Calculations with optB88-vdW in VASP 6.6.1 gave the transverse speed of sound, density of states near the Fermi level, Poisson's ratio and longitudinal speed of sound listed here. The table holds 12 crystals of the Cu3Au type.

| crystal | transverse speed of sound (km/s) | DOS within 0.2 eV of the Fermi level (states/eV per atom) | Poisson's ratio | longitudinal speed of sound (km/s) |
|---|---|---|---|---|
| YAl3 | 3.9 | 0.33 | 0.19 | 6.3 |
| NbIr3 | 3.3 | 0.42 | 0.24 | 5.6 |
| TaIr3 | 3.1 | 0.37 | 0.24 | 5.4 |
| FeIr3 | 2.9 | 1.33 | 0.26 | 5.1 |
| HfIr3 | 2.8 | 0.72 | 0.27 | 4.9 |
| Co3W | 3.4 | 0.70 | 0.27 | 6.1 |
| YGa3 | 2.4 | 0.42 | 0.28 | 4.2 |
| TiNi3 | 3.4 | 0.62 | 0.30 | 6.3 |
| YIn3 | 1.8 | 0.46 | 0.31 | 3.5 |
| FeCo3 | 3.1 | 1.11 | 0.32 | 6.1 |
| Fe3As | 2.3 | 1.00 | 0.35 | 4.7 |
| AgAu3 | 1.2 | 0.28 | 0.42 | 3.2 |

Consider YAl3 6.3 km/s, YGa3 4.2 km/s, YIn3 3.5 km/s. Here the longitudinal speed of sound decreases with each step down the group. There is a tendency here. A higher transverse speed of sound mostly means a higher longitudinal speed of sound. NbIr3 and FeCo3 are one exception. The transverse speed of sound of NbIr3 is higher (3.3 km/s against 3.1 km/s). But its longitudinal speed of sound is lower (5.6 km/s against 6.1 km/s).